### Point defects in crystals that contain chromium: maximum shift of a host atom and outward shift of the neighbours

This brief covers 16 point defects in crystals that contain chromium. Their maximum shift of a host atom and outward shift of the neighbours, as listed in the table, were calculated with PET-OMat-S in UPET 0.3.1.

```json
[
  {"crystal": "CrGaO3", "crystal structure": "R3c", "defect": "Ga-on-Cr antisite, cell of 40 atoms", "max. shift of a host atom (Å)": 0.036, "mean outward shift of neighbours (Å)": -0.01},
  {"crystal": "CrMoCN", "crystal structure": "Pmm2", "defect": "Mo-on-Cr antisite, cell of 32 atoms", "max. shift of a host atom (Å)": 0.042, "mean outward shift of neighbours (Å)": 0.04},
  {"crystal": "CrMoN2", "crystal structure": "Pmm2", "defect": "Cr-on-Mo antisite, cell of 32 atoms", "max. shift of a host atom (Å)": 0.044, "mean outward shift of neighbours (Å)": -0.04},
  {"crystal": "CrMoC2", "crystal structure": "P-3m1", "defect": "Mo vacancy, cell of 35 atoms", "max. shift of a host atom (Å)": 0.060, "mean outward shift of neighbours (Å)": 0.01},
  {"crystal": "CrSi2", "crystal structure": "P6_222", "defect": "Si-on-Cr antisite, cell of 27 atoms", "max. shift of a host atom (Å)": 0.067, "mean outward shift of neighbours (Å)": 0.03},
  {"crystal": "CrSb2", "crystal structure": "I4/mcm", "defect": "Cr vacancy, cell of 23 atoms", "max. shift of a host atom (Å)": 0.067, "mean outward shift of neighbours (Å)": 0.03},
  {"crystal": "TiCrN2", "crystal structure": "P4/mmm", "defect": "N vacancy (next to 2 Cr and 4 Ti), cell of 31 atoms", "max. shift of a host atom (Å)": 0.080, "mean outward shift of neighbours (Å)": 0.06},
  {"crystal": "Ti3CrN4", "crystal structure": "P4/mmm", "defect": "Cr vacancy, cell of 31 atoms", "max. shift of a host atom (Å)": 0.084, "mean outward shift of neighbours (Å)": 0.06},
  {"crystal": "Nb2CrB2", "crystal structure": "P4/mbm", "defect": "Cr vacancy, cell of 29 atoms", "max. shift of a host atom (Å)": 0.091, "mean outward shift of neighbours (Å)": 0.00},
  {"crystal": "NaCrS2", "crystal structure": "R-3m", "defect": "Na vacancy, cell of 27 atoms", "max. shift of a host atom (Å)": 0.092, "mean outward shift of neighbours (Å)": 0.02},
  {"crystal": "Cr2WP3", "crystal structure": "P-6m2", "defect": "P-on-Cr antisite, cell of 24 atoms", "max. shift of a host atom (Å)": 0.115, "mean outward shift of neighbours (Å)": 0.05},
  {"crystal": "MgMnCr4Se8", "crystal structure": "F-43m", "defect": "Cr vacancy, cell of 27 atoms", "max. shift of a host atom (Å)": 0.122, "mean outward shift of neighbours (Å)": 0.10},
  {"crystal": "CrInH2O4", "crystal structure": "Pm", "defect": "Cr-on-In antisite, cell of 32 atoms", "max. shift of a host atom (Å)": 0.137, "mean outward shift of neighbours (Å)": -0.11},
  {"crystal": "ZrCr2N3", "crystal structure": "I4/mmm", "defect": "Zr vacancy, cell of 23 atoms", "max. shift of a host atom (Å)": 0.191, "mean outward shift of neighbours (Å)": 0.06},
  {"crystal": "CrAgS2", "crystal structure": "R3m", "defect": "Ag vacancy, −2% biaxial strain in the (0001) plane, cell of 27 atoms", "max. shift of a host atom (Å)": 0.230, "mean outward shift of neighbours (Å)": -0.01},
  {"crystal": "Cr4AlCuS8", "crystal structure": "F-43m", "defect": "S vacancy (next to 1 Al and 3 Cr), cell of 27 atoms", "max. shift of a host atom (Å)": 0.378, "mean outward shift of neighbours (Å)": -0.10}
]
```

In terms of maximum shift of a host atom, the S vacancy in Cr4AlCuS8 (0.378 Å) and the Ga-on-Cr antisite in CrGaO3 (0.036 Å) mark the two ends of the range. No clear relation between maximum shift of a host atom and outward shift of the neighbours is evident in this table.